The table that follows gives calculated values of band gap and maximum atomic spin moment for 11 crystals that contain phosphorus. All calculations were run in VASP with revTPSS. Relaxation of the crystal structures had been carried out with r2SCAN before the present calculations. Some of the crystals considered here exist only on paper. The calculations say nothing about whether each can be made.

| crystal | structure | band gap (eV) | max. spin moment of an atom (μB) |
|---|---|---|---|
| FePO4 | P3_121 | 1.464 | 4.000 |
| FePO4 | P6_422 | 1.302 | 3.995 |
| LiVPO5 | Aem2 | 1.081 | 0.982 |
| LiVPO5 | Pnma | 0.592 | 0.974 |
| LiVPO5 | C2/m | 0.536 | 1.003 |
| BaFe2P2O8 | P-1 | 0.246 | 3.573 |
| Mn3Fe3Sb2P | P-6 | 0.000 | 3.194 |
| Mn3Fe3SbP2 | P-6 | 0.000 | 2.959 |
| Cs2TiPCl | P-6m2 | 0.000 | 1.316 |
| FePO4 | Cmcm | 0.000 | 4.078 |
| MnFeP | P-62m | 0.000 | 2.939 |

No clear relation between maximum atomic spin moment and band gap emerges from this table. Despite an almost equal maximum atomic spin moment, 4.000 μB for FePO4 (P3_121) and 4.078 μB for FePO4 (Cmcm), the two crystals show a distinctly different band gap: 1.464 eV and 0.000 eV, respectively. Of the crystals listed, FePO4 (Cmcm) has the largest maximum atomic spin moment, at 4.078 μB, and LiVPO5 (Pnma) the smallest, at 0.974 μB.